The table lists distance to the site's neighbours and substitution energy for 10 cadmium-doped crystals that contain zinc, calculated with r2SCAN+rVV10 in the unnamed code.

| crystal | crystal structure | defect | mean distance to neighbours (Å) | substitution energy (eV) |
|---|---|---|---|---|
| MgZnGeSnO6 | R3 | Cd-doped, cell of 40 atoms | 2.138 | 0.9 |
| ZnAg2SiO4 | Pc | Cd-doped, cell of 32 atoms | 2.155 | 1.0 |
| Zn2GaNO2 | Cmc2_1 | Cd-doped, cell of 36 atoms | 2.157 | 4.0 |
| ZnO | zinc blende | Cd-doped, cell of 32 atoms | 2.163 | 1.1 |
| Mg3Zn2O5 | I4/mmm | Cd-doped, cell of 50 atoms | 2.241 | 4.1 |
| TiZnO3 | R3c | Cd-doped, cell of 40 atoms | 2.283 | 0.9 |
| Cu2ZnSnS4 | I-42m | Cd-doped, cell of 40 atoms | 2.511 | 0.4 |
| ZnCu2GeS4 | I-42m | Cd-doped, cell of 40 atoms | 2.515 | 0.4 |
| Zn3Hg2Se5 | R3m | Cd-doped, cell of 30 atoms | 2.637 | 0.1 |
| ZrZn2 | cubic Laves | Cd-doped, cell of 24 atoms | 2.654 | 0.6 |

The substitution energy is highest for Cd-doped Mg3Zn2O5 (4.1 eV) and lowest for Cd-doped Zn3Hg2Se5 (0.1 eV). A higher substitution energy generally goes with a smaller distance to the site's neighbours here, though not in every case. The tendency fails for Cd-doped Mg3Zn2O5 compared with Cd-doped MgZnGeSnO6. Its substitution energy is higher (4.1 eV against 0.9 eV), but its distance to the site's neighbours is larger (2.241 Å against 2.138 Å). Mean substitution energy: 2.0 eV for the 6 crystals that contain oxygen, 0.4 eV for the remaining ones. The energies refer to neutral defects and to atoms taken from or returned to the pure elements.